## Crystals that contain oxygen: static permittivity, band gap and refractive index

For 11 crystals that contain oxygen, the static permittivity, band gap and refractive index were calculated with r2SCAN in the unnamed code and are given in the table.

```
crystal            static relative permittivity  band gap (eV)  long-wavelength refractive index
BiIO (Pnma)                                  27           2.39                              2.58
ZnAlNO (Pmc2_1)                               9           2.48                              2.04
Ba2ZrTiO6 (Fm-3m)                           127           2.81                              2.26
HfSn3O8 (P2)                                 14           3.03                              2.05
CdSiO3 (R-3)                                 12           3.10                              1.95
HfPbO3 (R3m)                                 44           3.54                              2.31
ZrHfO4 (P4/mmm)                              37           3.85                              2.26
ScNbO4 (P2/c)                                25           4.00                              2.23
NaLiNb2O6 (C2/c)                             14           4.23                              1.93
Sc2AlInO6 (R3)                               15           4.54                              2.02
Hf3GeO8 (P-43m)                              20           4.90                              2.14
```

The refractive index mostly increases along with the static permittivity. An exception is Ba2ZrTiO6: its static permittivity is higher than that of BiIO (127 against 27), yet its refractive index is lower (2.26 against 2.58). The highest refractive index in the table is found for BiIO (2.58), the lowest for NaLiNb2O6 (1.93).